**A computational survey of mean nearest-neighbour distance, density and formation energy in crystals of space group P2_1/c**

Using VASP 6.6.1 at the rev-vdW-DF2 level, we have calculated the mean nearest-neighbour distance, density and formation energy of 10 crystals of space group P2_1/c. The results are collected in the table below. The column for mean atomic mass is taken from the formula and is not a result of the calculations.

| crystal | mean atomic mass (u) | mean nearest-neighbour distance (Å) | density (g/cm³) | formation energy (eV/atom) |
|---|---|---|---|---|
| TlAuI4 | 151 | 2.803 | 6.3 | -0.5148 |
| AuI3 | 144 | 2.667 | 6.3 | -0.3367 |
| PdPtSe4 | 103 | 2.448 | 7.7 | -0.2396 |
| GeSnSe2 | 87 | 2.643 | 5.7 | -0.3590 |
| AuCl3 | 76 | 2.301 | 4.9 | -0.3864 |
| Sn5O6 | 63 | 2.093 | 5.8 | -1.5458 |
| Sn3O4 | 60 | 2.093 | 5.9 | -1.6147 |
| As2S3 | 49 | 2.305 | 3.6 | -0.2276 |
| Ge5O6 | 42 | 1.908 | 4.9 | -1.4778 |
| Si5O6 | 21 | 1.759 | 3.5 | -1.9883 |

Across the table, the mean nearest-neighbour distance spans from 1.759 Å in Si5O6 up to 2.803 Å in TlAuI4. A higher mean atomic mass is, for the most part, accompanied by a larger mean nearest-neighbour distance. Sn5O6 and As2S3 run counter to this tendency. The mean atomic mass of Sn5O6 (63 u) exceeds that of As2S3 (49 u), whereas the mean nearest-neighbour distance of Sn5O6 (2.093 Å) is smaller than that of As2S3 (2.305 Å). The mean nearest-neighbour distance grows consistently through Si5O6 1.759 Å, Ge5O6 1.908 Å, Sn5O6 2.093 Å, a sequence in which only one element changes, down a single group.